## Gap between filled and empty levels and maximum atomic spin moment for a set of point defects in crystals that contain zinc

This table holds the gap between filled and empty levels and maximum atomic spin moment that I calculated for 6 point defects in crystals that contain zinc. The calculations were done with RPBE in SIESTA. I took the crystal structures from a previous relaxation with PBE.

```
crystal    crystal structure                                                                      defect  gap between filled and empty levels (eV)  max. spin moment of an atom (μB)
Zn3CdO4                 P3m1                                                  Cu-doped, cell of 32 atoms                                      0.00                               0.5
ZnCdSn2O6                 R3                                  Sn vacancy (site 1 of 2), cell of 39 atoms                                      0.00                               0.5
MgZnSeS                 Pmm2                                                  As-doped, cell of 32 atoms                                      0.44                               0.6
ZnS                 wurtzite  H interstitial, −0.5% biaxial strain in the (0001) plane, cell of 37 atoms                                      0.21                               0.3
MgZnO2                  P3m1                                                  Mn-doped, cell of 36 atoms                                      0.49                               4.5
HfZnFe2O6                 R3                                                   N-doped, cell of 40 atoms                                      0.49                               3.9
```

Of all the crystals, Mn-doped MgZnO2 has the largest maximum atomic spin moment, at 4.5 μB, and the H interstitial in ZnS has the smallest, at 0.3 μB. Crystals with a larger gap between filled and empty levels mostly have a larger maximum atomic spin moment as well. The H interstitial in ZnS and Cu-doped Zn3CdO4 are an exception. The H interstitial in ZnS has the larger gap between filled and empty levels (0.21 eV against 0.00 eV). Yet its maximum atomic spin moment is smaller, at 0.3 μB against 0.5 μB.